## Films that contain silicon: mean nearest-neighbour distance, work function and density of states near the Fermi level

This screening covers 10 films that contain silicon. For each crystal, the mean nearest-neighbour distance, work function and density of states near the Fermi level were computed at the PBEsol level using the unnamed plane-wave code.

```
crystal,crystal structure,film,mean nearest-neighbour distance (Å),work function (eV),DOS within 0.2 eV of the Fermi level (states/eV per atom)
Si2Ge3C(11-20),P3m1,7.4 Å,2.17,4.638,0.24
Ni9Si16Sn2(311),–,"15 Å, Sn at the surface",2.29,4.379,0.20
PtSi(110),–,"8 Å, Si at the surface",2.36,4.847,0.37
AlPt5Si4(110),–,"8 Å, Al at the surface",2.36,4.481,0.37
Pt5Si4Ge(110),–,"8 Å, Ge at the surface",2.36,4.713,0.46
Al13Co6Ni3Ir6Si2(110),–,"8 Å, Si at the surface",2.38,4.673,0.51
TiSi(110),Pnma,4.7 Å,2.46,4.455,0.88
Ti5Al12Co5Si8(010),–,"10 Å, Si at the surface",2.46,4.486,0.63
ThOsSi3(100),I4mm,6.3 Å,2.49,4.172,0.40
BaPtSi3(100),I4mm,11.0 Å,2.60,3.647,0.42
```

Of all crystals listed, TiSi(110) has the highest density of states near the Fermi level (0.88 states/eV per atom). Ni9Si16Sn2(311) has the lowest density of states near the Fermi level (0.20 states/eV per atom). There is a tendency for density of states near the Fermi level and mean nearest-neighbour distance to move in the same direction. Crystals with a higher density of states near the Fermi level mostly show a larger mean nearest-neighbour distance. An example against the trend is Al13Co6Ni3Ir6Si2(110). Its density of states near the Fermi level of 0.51 states/eV per atom exceeds the 0.40 states/eV per atom of ThOsSi3(100). Its mean nearest-neighbour distance of 2.38 Å is nonetheless smaller than that of ThOsSi3(100), which is 2.49 Å. The tendency also fails for TiSi(110) compared with BaPtSi3(100). The density of states near the Fermi level is 0.88 states/eV per atom for TiSi(110) and 0.42 states/eV per atom for BaPtSi3(100), so TiSi(110) has the higher density of states near the Fermi level. The mean nearest-neighbour distance is 2.46 Å for TiSi(110) and 2.60 Å for BaPtSi3(100), so that of TiSi(110) is smaller.